# Point defects in crystals that contain vanadium: maximum shift of a host atom, outward shift of the neighbours and density of states near the Fermi level

We run PBEsol calculations in Quantum ESPRESSO on 16 point defects in crystals that contain vanadium and collect their maximum shift of a host atom, outward shift of the neighbours and density of states near the Fermi level in the table below.

```
crystal   crystal structure                                                                  defect  max. shift of a host atom (Å)  mean outward shift of neighbours (Å)  DOS within 0.4 eV of the Fermi level (states/eV per atom)
V13Ni3               P4/mmm                              Ni vacancy (site 2 of 3), cell of 31 atoms                           0.12                                 -0.12                                                       1.21
VIr                  P4/mmm  Ir vacancy, +0.75% biaxial strain in the (001) plane, cell of 31 atoms                           0.16                                 -0.01                                                       1.07
VGe3                  Pm-3n                                             V vacancy, cell of 31 atoms                           0.02                                  0.01                                                       0.67
V2N                   P-31m                               N vacancy (site 1 of 2), cell of 26 atoms                           0.04                                  0.00                                                       0.67
VO2                P4_2/mnm                                             O vacancy, cell of 23 atoms                           0.39                                  0.33                                                       0.57
ScV4N5               P4/mmm                               N vacancy (4-fold site), cell of 29 atoms                           0.16                                 -0.05                                                       0.57
TiNb2VN4              P-3m1                                             V vacancy, cell of 31 atoms                           0.12                                  0.07                                                       0.52
TiVCN                P4/mmm                                       N-on-C antisite, cell of 32 atoms                           0.09                                  0.05                                                       0.50
V4C3N                 Pm-3m                       V vacancy (next to 4 C and 2 N), cell of 31 atoms                           0.09                                 -0.02                                                       0.49
VC                rock salt                                             V vacancy, cell of 31 atoms                           0.05                                 -0.01                                                       0.49
VMoN2                 P-3m1                                      Mo-on-V antisite, cell of 36 atoms                           0.05                                  0.05                                                       0.45
HfVN2                 P-6m2   V vacancy, +2.4% biaxial strain in the (0001) plane, cell of 35 atoms                           0.17                                  0.14                                                       0.43
VMo3N4                P-3m1                                      Mo-on-V antisite, cell of 32 atoms                           0.04                                  0.04                                                       0.41
VMnC2                 P-6m2                                             V vacancy, cell of 35 atoms                           0.06                                  0.05                                                       0.41
Ta2NbVC4               Pmm2                                             V vacancy, cell of 31 atoms                           0.11                                  0.04                                                       0.37
TaVN2                   P-6                               V vacancy (site 3 of 3), cell of 35 atoms                           0.11                                  0.09                                                       0.26
```

If we scan the maximum shift of a host atom column, the O vacancy in VO2 comes out on top and the V vacancy in VGe3 ends up at the bottom. We find no clear link between maximum shift of a host atom and outward shift of the neighbours across this table.